## Mean nearest-neighbour distance, surface energy and electron affinity of films that contain magnesium

Here 7 films that contain magnesium appear with their mean nearest-neighbour distance, surface energy and electron affinity, each computed with AM05 using SIESTA 5.4.2.

| crystal | crystal structure | film | mean nearest-neighbour distance (Å) | surface energy (J/m²) | electron affinity (eV) |
|---|---|---|---|---|---|
| SrMgTeSe(11-20) | R3m | 8.7 Å | 2.7591 | 0.51 | 2.421 |
| MgF2(110) | rutile | 16.4 Å | 1.9910 | 0.68 | 2.742 |
| MgZn3O4(010) | Amm2 | 11.7 Å | 1.9181 | 2.99 | 5.182 |
| MgCd2HgSe4(010) | Cm | 6.4 Å | 2.6057 | 0.34 | 3.969 |
| MgTe(10-10) | NiAs type | 14.7 Å | 2.9434 | 0.51 | 4.295 |
| MgS(001) | rock salt | 10.4 Å | 2.5570 | 0.49 | 2.590 |
| MgZnSe2(11-20) | P3m1 | 4.1 Å | 2.4499 | 0.34 | 3.106 |

Knowing the surface energy tells us little about the electron affinity here. The electron affinity ranges from 2.421 eV for SrMgTeSe(11-20) to 5.182 eV for MgZn3O4(010).